Listed below are 9 films that contain selenium with their minimum direct gap and electron affinity, as obtained from PBE+D3(BJ) calculations in Quantum ESPRESSO 7.5. These calculations were performed on structures that had already been relaxed at the PBEsol level.

```
crystal            crystal structure    film  minimum direct gap (eV)  electron affinity (eV)
CdSe(110)                zinc blende  10.7 Å                    1.263                     4.3
Cd2HgSe2S(100)                  Imm2   6.4 Å                    1.169                     4.3
CdHg4Te4Se(11-20)                R3m   9.1 Å                    0.725                     4.2
ZnSe2(110)                      Pa-3   8.8 Å                    0.978                     4.2
MgCd2Se3(100)                  I-4m2  10.7 Å                    1.649                     4.1
AlCuSe2(110)                   I-42d   7.9 Å                    1.606                     4.0
Cd2HgSeS2(11-20)                P3m1   4.2 Å                    1.713                     3.9
CdPbSe2(100)                  Pmn2_1   8.1 Å                    1.361                     3.9
NaBiSeS(11-20)                   R3m   8.2 Å                    1.853                     3.1
```

The minimum direct gap ranges from 0.725 eV for CdHg4Te4Se(11-20) to 1.853 eV for NaBiSeS(11-20). A tendency is seen for the electron affinity to be smaller where the minimum direct gap is larger. One deviation is found for CdSe(110) and CdHg4Te4Se(11-20). The minimum direct gap is 1.263 eV for CdSe(110) and 0.725 eV for CdHg4Te4Se(11-20), while the electron affinity is 4.3 eV and 4.2 eV, so the electron affinity of CdSe(110) is larger despite its larger minimum direct gap.